## Crystals that contain iridium: volume per atom and density

This page collects calculated volume per atom and density for 16 crystals that contain iridium. The calculations used PET-MAD-S 1.6 as implemented in UPET. Mean atomic masses come directly from the formulas, not from the calculations.

| crystal | volume per atom (Å³) | density (g/cm³) | mean atomic mass (u) |
|---|---|---|---|
| Al9Ir2 (P2_1/c) | 16.2 | 5.9 | 57.0 |
| MgIrAs2 (R3m) | 23.4 | 6.5 | 91.6 |
| Ni5Pt2IrSi8 (Pm) | 13.0 | 8.8 | 68.8 |
| IrTeSe (Pmn2_1) | 22.0 | 10.1 | 132.9 |
| LaIrPb3 (I4mm) | 27.9 | 11.3 | 190.5 |
| NbCu2Ir (P4/mmm) | 14.1 | 12.2 | 103.1 |
| Al4Pt3Ir (R3) | 14.4 | 12.8 | 110.7 |
| AlIr (R-3m) | 14.2 | 12.8 | 109.6 |
| GaIr2Sb (P-6m2) | 17.9 | 13.3 | 144.0 |
| YIr2 (cubic Laves) | 17.9 | 14.6 | 157.8 |
| GaIr (Pnma) | 14.8 | 14.7 | 131.0 |
| TiIr2W (P4/mmm) | 15.0 | 17.1 | 154.0 |
| RhIr (P4/mmm) | 14.0 | 17.5 | 147.6 |
| Ir2RuW (Pmm2) | 14.4 | 19.3 | 167.3 |
| HfIr3 (Cu3Au type) | 15.4 | 20.4 | 188.8 |
| TaIr3 (Cu3Au type) | 14.9 | 21.2 | 189.4 |

There is a general tendency for the mean atomic mass to be higher in crystals where the density is higher. The tendency does not hold for GaIr and LaIrPb3. With a density of 14.7 g/cm³ against 11.3 g/cm³, GaIr still has a mean atomic mass of 131.0 u, which is lower than the 190.5 u of LaIrPb3.

LaIrPb3 has the heavier atoms but still the lower density. The reason is its volume per atom of 27.9 Å³, against 14.8 Å³ for GaIr. Density is mass over volume, and here the volume difference dominates. At the two ends of the density range are TaIr3, with 21.2 g/cm³, and Al9Ir2, with 5.9 g/cm³.